### Calculated electron affinity and mean nearest-neighbour distance of films with (110) faces

I calculated the electron affinity and mean nearest-neighbour distance for 11 films with (110) faces with PBEsol, using GPAW 26.7.0, and list the results below.

```
crystal        crystal structure                   film  electron affinity (eV)  mean nearest-neighbour distance (Å)
RbCl(110)              CsCl type                 13.7 Å                     1.2                                 3.34
CsKSe(110)          half-Heusler                  5.7 Å                     1.4                                 3.26
PbCl2(110)              fluorite                  7.3 Å                     3.4                                 2.91
Pb3Te2Se(110)             I4/mmm                 12.7 Å                     3.7                                 2.98
SnPbTe2(110)              P4/mmm                 12.7 Å                     3.7                                 2.99
CaYAsS(110)               P4/mmm                 11.4 Å                     3.7                                 2.82
KBiS2(110)                P4/mmm                 17.8 Å                     4.2                                 2.74
InAs(110)            zinc blende                  6.4 Å                     4.6                                 2.63
BAs(110)             zinc blende                 11.8 Å                     5.1                                 2.04
TiSnS4(110)                    –  8 Å, S at the surface                     5.5                                 2.38
SnSiO4(110)               C222_1                  5.1 Å                     5.6                                 1.71
```

Where the electron affinity is larger, the mean nearest-neighbour distance tends to be smaller. The tendency does not hold for SnPbTe2(110) and PbCl2(110). Although SnPbTe2(110) has the larger electron affinity, 3.7 eV compared with 3.4 eV, its mean nearest-neighbour distance of 2.99 Å is larger than the 2.91 Å of PbCl2(110). I find the largest value of electron affinity for SnSiO4(110), 5.6 eV, and the smallest for RbCl(110), 1.2 eV. TiSnS4(110) and SnSiO4(110) have nearly the same electron affinity (5.5 eV and 5.6 eV) but clearly different mean nearest-neighbour distance (2.38 Å and 1.71 Å).